For 7 crystals of space group Pmm2, we calculated the densities of states near the Fermi level with PBE, using CP2K 2026.2. The results are collected in the table below. We used structures that had previously been relaxed with PBEsol. The mean atomic mass is not produced by the calculations but is fixed by the formula. Calculations of this kind do not tell us whether all of these crystals can be made, and some of them exist only on paper.

\begin{tabular}{lrr}
\hline
crystal & mean atomic mass (u) & DOS within 0.2 eV of the Fermi level (states/eV per atom) \\
\hline
Zn3Pt3Sn2 & 127.35 & 0.37 \\
Zn3In2Pt3 & 126.38 & 0.31 \\
Zn3Ga2Pt3 & 115.10 & 0.33 \\
NbPb2SbO6 & 72.51 & 0.21 \\
ZrTiW2N4 & 70.35 & 0.48 \\
ZrTiMo2N4 & 48.38 & 0.51 \\
ZrTiCr2N4 & 37.39 & 0.27 \\
\hline
\end{tabular}

The density of states near the Fermi level ranges from 0.21 states/eV per atom for NbPb2SbO6 to 0.51 states/eV per atom for ZrTiMo2N4. Comparing the density of states near the Fermi level with the mean atomic mass, no clear trend emerges across these crystals. The 3 crystals that contain zirconium have a mean density of states near the Fermi level of 0.42 states/eV per atom, compared with 0.30 states/eV per atom for the rest.